For 17 crystals of two elements, we calculated the minimum optical phonon frequency, volume per atom and maximum zone-centre phonon frequency without LO shift with PBEsol in SIESTA, and the results are listed in the table.

```json
[
  {"crystal": "Ta2S5 (Cmmm)", "min. optical phonon at Γ (cm⁻¹)": -74.20, "volume per atom (Å³)": 23.79, "max. phonon at Γ, no LO shift (cm⁻¹)": 426.9},
  {"crystal": "Zn4Ni (I4/mmm)", "min. optical phonon at Γ (cm⁻¹)": 42.73, "volume per atom (Å³)": 15.57, "max. phonon at Γ, no LO shift (cm⁻¹)": 269.7},
  {"crystal": "SiGe (P-3m1)", "min. optical phonon at Γ (cm⁻¹)": 44.13, "volume per atom (Å³)": 21.69, "max. phonon at Γ, no LO shift (cm⁻¹)": 485.7},
  {"crystal": "CuSn (P4/nmm)", "min. optical phonon at Γ (cm⁻¹)": 46.01, "volume per atom (Å³)": 18.66, "max. phonon at Γ, no LO shift (cm⁻¹)": 202.5},
  {"crystal": "In2Au (CdI2 type)", "min. optical phonon at Γ (cm⁻¹)": 67.54, "volume per atom (Å³)": 22.55, "max. phonon at Γ, no LO shift (cm⁻¹)": 150.1},
  {"crystal": "SrGa2 (P6/mmm)", "min. optical phonon at Γ (cm⁻¹)": 72.27, "volume per atom (Å³)": 25.15, "max. phonon at Γ, no LO shift (cm⁻¹)": 233.8},
  {"crystal": "In2Ni (P4/mmm)", "min. optical phonon at Γ (cm⁻¹)": 78.87, "volume per atom (Å³)": 19.30, "max. phonon at Γ, no LO shift (cm⁻¹)": 220.9},
  {"crystal": "Ge7C (P-43m)", "min. optical phonon at Γ (cm⁻¹)": 90.99, "volume per atom (Å³)": 20.25, "max. phonon at Γ, no LO shift (cm⁻¹)": 489.4},
  {"crystal": "LiMg7 (P-6m2)", "min. optical phonon at Γ (cm⁻¹)": 119.73, "volume per atom (Å³)": 21.90, "max. phonon at Γ, no LO shift (cm⁻¹)": 315.9},
  {"crystal": "TaRh3 (Cu3Au type)", "min. optical phonon at Γ (cm⁻¹)": 132.42, "volume per atom (Å³)": 14.26, "max. phonon at Γ, no LO shift (cm⁻¹)": 235.2},
  {"crystal": "TiAu2 (I4/mmm)", "min. optical phonon at Γ (cm⁻¹)": 134.19, "volume per atom (Å³)": 16.41, "max. phonon at Γ, no LO shift (cm⁻¹)": 223.1},
  {"crystal": "Ti3Ga (P6_3/mmc)", "min. optical phonon at Γ (cm⁻¹)": 134.89, "volume per atom (Å³)": 15.83, "max. phonon at Γ, no LO shift (cm⁻¹)": 294.3},
  {"crystal": "AlCu (NiAs type)", "min. optical phonon at Γ (cm⁻¹)": 158.45, "volume per atom (Å³)": 15.26, "max. phonon at Γ, no LO shift (cm⁻¹)": 309.7},
  {"crystal": "Al4C3 (R-3m)", "min. optical phonon at Γ (cm⁻¹)": 166.58, "volume per atom (Å³)": 11.61, "max. phonon at Γ, no LO shift (cm⁻¹)": 860.1},
  {"crystal": "TiAs (NiAs type)", "min. optical phonon at Γ (cm⁻¹)": 190.37, "volume per atom (Å³)": 17.36, "max. phonon at Γ, no LO shift (cm⁻¹)": 283.8},
  {"crystal": "Si3C5 (P-43m)", "min. optical phonon at Γ (cm⁻¹)": 372.51, "volume per atom (Å³)": 9.25, "max. phonon at Γ, no LO shift (cm⁻¹)": 893.9},
  {"crystal": "YH2 (fluorite)", "min. optical phonon at Γ (cm⁻¹)": 941.24, "volume per atom (Å³)": 11.41, "max. phonon at Γ, no LO shift (cm⁻¹)": 1125.9}
]
```

Of all the crystals listed, SrGa2 has the largest volume per atom (25.15 Å³) and Si3C5 the smallest (9.25 Å³). A higher minimum optical phonon frequency usually goes with a smaller volume per atom in this table. This is a tendency, and it has exceptions. LiMg7 and Zn4Ni run against this: LiMg7 has the higher minimum optical phonon frequency (119.73 cm⁻¹ against 42.73 cm⁻¹), yet its volume per atom is larger (21.90 Å³ against 15.57 Å³). Among the crystals that contain carbon, of which there are 3, the volume per atom averages 13.70 Å³. The rest of the table averages 18.51 Å³.

Read the negative entries in this phonon table as imaginary frequencies. Where one appears, the structure as given is not stable.